Table of density, volume per atom and minimum direct gap for crystals that contain silicon

For 15 crystals that contain silicon, we calculated the density, volume per atom and minimum direct gap with PBEsol in GPAW, and the results are collected below. The column for mean atomic mass is derived from the formula alone and is not a calculated result.

```
crystal	mean atomic mass (u)	density (g/cm³)	volume per atom (Å³)	minimum direct gap (eV)
SiTe2 (I-42d)	94	4.88	32.14	1.24
Ba3Si2 (P4_32_12)	94	4.80	32.42	0.41
ScAuSi (half-Heusler)	90	7.81	19.14	1.60
ZrPdSi (half-Heusler)	75	6.82	18.31	1.20
SiGe7 (P-4m2)	67	4.94	22.56	0.32
Si9Ge7 (Pm)	48	3.71	21.28	0.52
SiGeSn2O6 (R3)	43	5.08	14.20	3.04
SiSnC2 (R3m)	43	5.43	13.05	2.12
Si3Ge (Pmm2)	39	3.14	20.77	0.50
Si5Ge (I-4m2)	36	2.87	20.55	0.50
SnSiO4 (P-3m1)	35	2.64	22.06	1.95
Si2GeSnO8 (P3)	31	2.91	17.86	3.44
MgSiN2 (R3m)	20	3.06	10.89	1.54
SiO2 (Cc)	20	2.17	15.34	5.64
BeSiN2 (Pna2_1)	16	3.21	8.43	5.11
```

There is a general tendency here: where the volume per atom is larger, the minimum direct gap is usually smaller. Comparing SnSiO4 and ZrPdSi shows an exception. The volume per atom is larger for SnSiO4 (22.06 Å³) than for ZrPdSi (18.31 Å³). The minimum direct gap, however, is larger for SnSiO4 (1.95 eV) than for ZrPdSi (1.20 eV).

Another counter-example: although Si2GeSnO8 has a larger volume per atom than MgSiN2 (17.86 Å³ and 10.89 Å³ respectively), its minimum direct gap is larger, at 3.44 eV compared with 1.54 eV. In this set, BeSiN2 has the smallest volume per atom, at 8.43 Å³, and Ba3Si2 the largest volume per atom, at 32.42 Å³.